### Table of band gap, ionisation energy, electron affinity and surface energy for films with (100) faces

This table holds calculated band gap, ionisation energy, electron affinity and surface energy for 10 films with (100) faces. The method is r2SCAN, and the program is VASP 6.6.1.

```
crystal	crystal structure	film	band gap (eV)	ionisation energy (eV)	electron affinity (eV)	surface energy (J/m²)
HfSnO4(100)	P2_1/m	11.3 Å	2.7	7.20	4.526	1.53
ZrGeO4(100)	Cmmm	9.8 Å	1.1	7.89	6.801	1.14
WO3(100)	P4/ncc	7.9 Å	2.5	8.94	6.474	1.02
Al2GaSb2As(100)	Imm2	10.7 Å	0.9	5.15	4.200	0.64
AlIn2SbAs2(100)	Imm2	8.7 Å	1.3	5.09	3.825	0.55
Ga2InSb3(100)	I-4m2	8.9 Å	0.7	4.70	3.987	0.49
In3SbAsP(100)	Imm2	4.4 Å	1.3	4.96	3.694	0.45
SrCl2(100)	Pnnm	9.9 Å	5.7	7.77	2.025	0.29
KHF2(100)	I4/mcm	14.0 Å	7.8	8.66	0.847	0.29
ZnCdTe2(100)	Pmn2_1	9.0 Å	2.3	5.65	3.375	0.23
```

The surface energy ranges from 0.23 J/m² for ZnCdTe2(100) up to 1.53 J/m² for HfSnO4(100). Crystals with a higher surface energy mostly have a larger electron affinity too. Compare KHF2(100) and ZnCdTe2(100). The surface energy of KHF2(100) is higher, 0.29 J/m² against 0.23 J/m², but its electron affinity is smaller: 0.847 eV against 3.375 eV. If we group by whether the crystals contain oxygen, the 3 that do average 1.23 J/m² in surface energy, and the others 0.42 J/m².